A comparison of maximum atomic spin moment, density of states near the Fermi level and degree of spin polarisation near the Fermi level for crystals of four elements

For this report, the maximum atomic spin moment, density of states near the Fermi level and degree of spin polarisation near the Fermi level of 14 crystals of four elements were calculated with RPBE using VASP, and the results are collected in the following table. Before these calculations, the structures of the crystals had been relaxed with a different method, PBEsol. The mean atomic mass in the table is not a result of the calculations, since it follows directly from the chemical formula.

| crystal | structure | mean atomic mass (u) | max. spin moment of an atom (μB) | DOS within 0.2 eV of the Fermi level (states/eV per atom) | degree of spin polarisation (%) |
|---|---|---|---|---|---|
| La2VFeS6 | Fm-3m | 57.70 | 2.156 | 0.89 | 14.4 |
| FeCo2NiB2 | Cm | 42.34 | 1.985 | 1.03 | 47.5 |
| Rb2KVF6 | Fm-3m | 37.50 | 1.862 | 0.76 | 100.0 |
| KNa2VF6 | Fm-3m | 25.00 | 1.861 | 0.75 | 100.0 |
| KVTl2F6 | Fm-3m | 61.28 | 1.857 | 0.75 | 100.0 |
| La2VAlO6 | P4/mmm | 45.17 | 1.570 | 0.22 | 82.6 |
| KBaFe4As4 | C2/m | 69.95 | 1.402 | 0.72 | 20.2 |
| Ti4FeNiIr2 | R-3m | 86.31 | 1.265 | 0.79 | 21.2 |
| Ca3Ce3CdPb | R-3m | 107.53 | 1.069 | 2.25 | 47.6 |
| CaRu2PbO6 | I-42m | 54.54 | 1.040 | 0.61 | 33.4 |
| Sr2IrS2O2 | I4/mmm | 66.23 | 0.548 | 0.54 | 36.7 |
| HfCoNiSi2 | I-4m2 | 70.46 | 0.492 | 0.58 | 5.9 |
| Nb3Co3SiGe2 | P-6 | 69.87 | 0.232 | 0.84 | 20.9 |
| Hf3Co3SiGe2 | P-6 | 98.40 | 0.232 | 0.61 | 5.2 |

KNa2VF6 and KVTl2F6 have nearly the same maximum atomic spin moment (1.861 μB and 1.857 μB), but their mean atomic mass differs clearly, being 25.00 u for KNa2VF6 and 61.28 u for KVTl2F6. The maximum atomic spin moment and the mean atomic mass appear to be inversely linked, since a larger maximum atomic spin moment generally comes with a lower mean atomic mass in this set.

One exception can be seen when comparing Ca3Ce3CdPb with Nb3Co3SiGe2. Although Ca3Ce3CdPb has the larger maximum atomic spin moment (1.069 μB against 0.232 μB), its mean atomic mass of 107.53 u is higher than that of Nb3Co3SiGe2, which is 69.87 u. This is not the only exception, as the values for La2VFeS6 and KNa2VF6 show too: at 2.156 μB, the maximum atomic spin moment of La2VFeS6 is larger than the 1.861 μB of KNa2VF6, but the mean atomic mass of La2VFeS6, 57.70 u, is higher than the 25.00 u of KNa2VF6. A mean maximum atomic spin moment of 0.319 μB is found for the 3 crystals that contain silicon, against 1.510 μB for all the others.